So far, 7 crystals that contain nickel have been calculated with SevenNet-0 in SevenNet 0.13.0, and their mean nearest-neighbour distance, bulk modulus, Poisson's ratio and shear modulus are listed in the table.

| crystal | mean nearest-neighbour distance (Å) | bulk modulus (GPa) | Poisson's ratio | shear modulus (GPa) |
|---|---|---|---|---|
| Co3Ni3Cu2 (P4mm) | 2.48 | 163.26 | 0.3509 | 54 |
| TiNiSb (half-Heusler) | 2.58 | 135.64 | 0.3543 | 44 |
| CoNi2Pt (Pmmm) | 2.48 | 242.77 | 0.3690 | 70 |
| MnFe2Ni3B6 (Amm2) | 1.95 | 218.54 | 0.3721 | 61 |
| Ni3Sn2Bi2 (Cm) | 2.64 | 84.35 | 0.3995 | 18 |
| MnNi (P4/mmm) | 2.53 | 154.13 | 0.4084 | 30 |
| Ni3Si2Ge (Pm) | 2.35 | 176.82 | 0.4127 | 33 |

The largest mean nearest-neighbour distance in the table belongs to Ni3Sn2Bi2, at 2.64 Å, and the smallest to MnFe2Ni3B6, at 1.95 Å. With some exceptions, the crystals whose bulk modulus is higher show a smaller mean nearest-neighbour distance. Against this trend, CoNi2Pt has a higher bulk modulus than Ni3Si2Ge (242.77 GPa and 176.82 GPa), but its mean nearest-neighbour distance of 2.48 Å is larger than the 2.35 Å of Ni3Si2Ge.